We calculate the densities of states near the Fermi level of 12 crystals that contain tantalum with HSE06 in the unnamed code and collect the values in the table below. A relaxation with r2SCAN provides the crystal structures used here. Unlike the other columns, the mean atomic mass follows directly from the formula.

| crystal | mean atomic mass (u) | DOS within 0.2 eV of the Fermi level (states/eV per atom) |
|---|---|---|
| Ta8W (I4/mmm) | 181.3 | 0.94 |
| TaPd8 (I4/mmm) | 114.7 | 0.40 |
| Ta3C2 (R-3m) | 113.4 | 0.22 |
| TaRh6Mo (P-6m2) | 111.8 | 0.49 |
| TiTaGe (I4/mmm) | 100.5 | 0.39 |
| Ta2AlC (R3m) | 100.2 | 0.27 |
| TaRu3Si2 (P4/mmm) | 90.1 | 0.41 |
| TaNb2Ge6 (C222) | 89.2 | 0.32 |
| TaAl3Ni2 (P4/mmm) | 63.2 | 0.27 |
| Zr3TaC4 (Pm-3m) | 62.8 | 0.15 |
| TiTaVN3 (P-6) | 53.6 | 0.17 |
| TiTaSi2C4 (P3m1) | 41.6 | 0.22 |

Ta8W has the highest density of states near the Fermi level in the table, 0.94 states/eV per atom, and Zr3TaC4 the lowest, 0.15 states/eV per atom. The table shows a tendency for the density of states near the Fermi level to increase with the mean atomic mass.

Ta3C2 and TaRu3Si2 go against this tendency: Ta3C2 has the higher mean atomic mass (113.4 u against 90.1 u), yet its density of states near the Fermi level is lower (0.22 states/eV per atom against 0.41 states/eV per atom). Crystals that contain carbon (4 of them) reach a mean density of states near the Fermi level of 0.21 states/eV per atom, against 0.42 states/eV per atom for the rest.